**Gap between filled and empty levels and maximum atomic spin moment across a set of point defects in crystals that contain oxygen**

We calculated the gap between filled and empty levels and maximum atomic spin moment of 8 point defects in crystals that contain oxygen with PBEsol0, running the calculations in VASP. The table gathers the results. The geometry of each crystal comes from an earlier relaxation with r2SCAN, a separate method.

| crystal | crystal structure | defect | gap between filled and empty levels (eV) | max. spin moment of an atom (μB) |
|---|---|---|---|---|
| Mg4ZnO5 | R-3m | Zn vacancy, cell of 39 atoms | 0.00 | 0.25 |
| Al3GaO6 | R3 | 8.33% Sn | 1.69 | 0.38 |
| ScAl2BiO6 | R3 | Sn-doped, cell of 40 atoms | 2.04 | 0.40 |
| AlGaO3 | R32 | 16.7% F | 0.00 | 0.42 |
| GeSnO4 | Cmmm | Ge vacancy, cell of 23 atoms | 0.00 | 0.54 |
| Ta3VO10 | Pm | 10% N | 2.06 | 0.63 |
| NaHO | P2_1/m | H vacancy, cell of 23 atoms | 3.59 | 0.73 |
| CoH4Cl2O2 | C2/m | Ni-doped, cell of 36 atoms | 4.89 | 2.70 |

As a rough rule, crystals with a larger gap between filled and empty levels also tend to have a larger maximum atomic spin moment. Al3GaO6 with 8.33% Sn and AlGaO3 with 16.7% F run against this tendency. Al3GaO6 with 8.33% Sn has the larger gap between filled and empty levels of the two (1.69 eV and 0.00 eV), while its maximum atomic spin moment is smaller (0.38 μB and 0.42 μB).